## Calculated electron affinity, ionisation energy and band gap for films with (11-20) faces

The values in the following table, the electron affinity, ionisation energy and band gap of 12 films with (11-20) faces, were obtained from LDA calculations in Quantum ESPRESSO. The crystal structures had been relaxed beforehand with a different method, r2SCAN.

```
crystal	crystal structure	film	electron affinity (eV)	ionisation energy (eV)	band gap (eV)
CsClO3(11-20)	R3m	9.5 Å	1.338	6.61	5.277
Cs2O(11-20)	R-3m	8.2 Å	1.676	2.42	0.745
K2PtC2(11-20)	P-3m1	10.2 Å	1.997	2.61	0.610
Li2HCl(11-20)	R-3m	8.3 Å	2.082	5.39	3.305
KBrO3(11-20)	R3m	17.8 Å	2.793	6.69	3.893
MgScGaO4(11-20)	R3m	6.6 Å	2.996	6.19	3.197
Al2CO(11-20)	P-6m2	8.6 Å	3.080	5.35	2.269
Al3AsPN(11-20)	P3m1	3.7 Å	4.119	5.72	1.603
HgCdTe2(11-20)	P3m1	6.9 Å	4.232	5.51	1.281
Al3Ga2As5(11-20)	R3m	8.0 Å	4.346	5.40	1.051
ZnHgTeSe(11-20)	R3m	8.6 Å	4.686	5.54	0.849
GaHgSbTe(11-20)	R3m	6.6 Å	4.805	5.11	0.306
```

Of the crystals in the table, CsClO3(11-20) has the largest band gap, at 5.277 eV, while GaHgSbTe(11-20) has the smallest, at 0.306 eV. The band gap and the ionisation energy largely go together: a larger band gap usually comes with a higher ionisation energy. Not every pair fits, however. Compared with ZnHgTeSe(11-20), Al2CO(11-20) has the larger band gap, 2.269 eV against 0.849 eV, and still its ionisation energy of 5.35 eV is lower than the 5.54 eV of ZnHgTeSe(11-20).